**Point defects in crystals that contain platinum, calculated maximum atomic spin moment and density of states near the Fermi level**

Below are maximum atomic spin moment and density of states near the Fermi level of 10 point defects in crystals that contain platinum. All values were calculated with r2SCAN in VASP. Atomic positions and cells were first relaxed with PBE.

```json
[
  {"crystal": "MnPtSb", "crystal structure": "half-Heusler", "defect": "Pt vacancy, cell of 23 atoms", "max. spin moment of an atom (μB)": 4.2, "DOS within 0.4 eV of the Fermi level (states/eV per atom)": 0.3},
  {"crystal": "FePt", "crystal structure": "P4/mmm", "defect": "25% Au, +1.6% biaxial strain in the (001) plane", "max. spin moment of an atom (μB)": 3.3, "DOS within 0.4 eV of the Fermi level (states/eV per atom)": 0.6},
  {"crystal": "TaFeNiPt", "crystal structure": "P4mm", "defect": "25% Pd", "max. spin moment of an atom (μB)": 3.2, "DOS within 0.4 eV of the Fermi level (states/eV per atom)": 0.8},
  {"crystal": "BaPtSb", "crystal structure": "P-6m2", "defect": "Fe-doped, cell of 24 atoms", "max. spin moment of an atom (μB)": 3.1, "DOS within 0.4 eV of the Fermi level (states/eV per atom)": 0.5},
  {"crystal": "Fe3Co2Pt", "crystal structure": "P2/m", "defect": "25% Ni", "max. spin moment of an atom (μB)": 3.1, "DOS within 0.4 eV of the Fermi level (states/eV per atom)": 0.6},
  {"crystal": "Fe6PdPt", "crystal structure": "P4/mmm", "defect": "Pb-doped, cell of 32 atoms", "max. spin moment of an atom (μB)": 3.0, "DOS within 0.4 eV of the Fermi level (states/eV per atom)": 0.9},
  {"crystal": "PtRu11", "crystal structure": "Pmm2", "defect": "9.09% Fe", "max. spin moment of an atom (μB)": 3.0, "DOS within 0.4 eV of the Fermi level (states/eV per atom)": 0.9},
  {"crystal": "Fe6NiPt", "crystal structure": "Fm-3m", "defect": "Fe-on-Ni antisite, cell of 32 atoms", "max. spin moment of an atom (μB)": 3.0, "DOS within 0.4 eV of the Fermi level (states/eV per atom)": 0.9},
  {"crystal": "Co3Ni2Pt2", "crystal structure": "I4/mmm", "defect": "25% Ag", "max. spin moment of an atom (μB)": 2.1, "DOS within 0.4 eV of the Fermi level (states/eV per atom)": 1.0},
  {"crystal": "Ni3Pt", "crystal structure": "Cu3Au type", "defect": "Ni vacancy, cell of 31 atoms", "max. spin moment of an atom (μB)": 1.0, "DOS within 0.4 eV of the Fermi level (states/eV per atom)": 1.1}
]
```

A lower density of states near the Fermi level is mostly found in crystals whose maximum atomic spin moment is larger. Compare FePt with 25% Au and Fe-doped BaPtSb: the maximum atomic spin moment is larger for FePt with 25% Au (3.3 μB, against 3.1 μB), but the density of states near the Fermi level is higher (0.6 states/eV per atom, against 0.5 states/eV per atom).